### Crystals that contain vanadium: calculated mean nearest-neighbour distance and density

Below are calculated values of the mean nearest-neighbour distance and density for 9 crystals that contain vanadium. The method is PET-OMat-S, and the program is UPET 0.3.1. The mean atomic mass is not a result of the calculations. It follows from the formula.

| crystal | mean atomic mass (u) | mean nearest-neighbour distance (Å) | density (g/cm³) |
|---|---|---|---|
| TiV3O8 (Immm) | 27.39 | 1.9329 | 4.373 |
| VCr2AlO6 (R3) | 27.79 | 1.9598 | 4.603 |
| VCrO3 (R3c) | 30.19 | 2.0151 | 4.757 |
| ScVPb2O6 (P4/mmm) | 60.63 | 2.1081 | 7.736 |
| NaLiVO2 (Cm) | 22.57 | 2.1348 | 2.854 |
| TiTa2VC4 (P2/m) | 63.59 | 2.1718 | 10.091 |
| V3MoSe8 (C2/m) | 73.38 | 2.4881 | 6.269 |
| V2RuMo (Heusler) | 74.73 | 2.6282 | 8.879 |
| VCl (rock salt) | 43.20 | 2.6384 | 3.905 |

In most cases, a larger mean nearest-neighbour distance goes with a higher mean atomic mass. Compare NaLiVO2 with VCr2AlO6. The mean nearest-neighbour distance is larger for NaLiVO2 (2.1348 Å) than for VCr2AlO6 (1.9598 Å). Still, the mean atomic mass of NaLiVO2 is lower, at 22.57 u against 27.79 u. For ScVPb2O6 and NaLiVO2, the mean nearest-neighbour distance is nearly the same, 2.1081 Å against 2.1348 Å. The mean atomic mass differs clearly, 60.63 u against 22.57 u. The mean nearest-neighbour distance is largest for VCl, with 2.6384 Å. It is smallest for TiV3O8, with 1.9329 Å.